**Table: net spin moment per atom and density of states near the Fermi level for films that contain iron**

Below are calculated net spin moment per atom and density of states near the Fermi level for 10 films that contain iron. The method throughout is r2SCAN, and the code is VASP. Keep in mind that the geometries were taken from a PBEsol relaxation done beforehand.

```
crystal         crystal structure    film  net moment per atom (μB)  DOS within 0.2 eV of the Fermi level (states/eV per atom)
FeCo(100)                    Cmmm   8.3 Å                       2.4                                                      0.613
FeB4(010)                    Pnnm   7.9 Å                       0.1                                                      0.295
RbFeS2(001)                  C2/c   7.2 Å                       0.8                                                      0.355
MnFe3NiPt(110)               P4mm   3.6 Å                       2.4                                                      0.834
Fe4Ni(110)                   I4/m   8.9 Å                       2.5                                                      0.838
Fe2CoNi(110)                 Pmmm   6.1 Å                       2.0                                                      0.975
FeNi(100)                  P4/nmm   4.9 Å                       1.9                                                      0.952
Fe2Co(001)                   Fmmm   5.9 Å                       2.5                                                      0.646
Fe3Ni2(0001)                 R-3m  12.1 Å                       2.0                                                      1.029
FePt3(111)             Cu3Au type   4.5 Å                       1.1                                                      0.888
```

As far as this table goes, the density of states near the Fermi level and the net spin moment per atom are not related in any obvious way.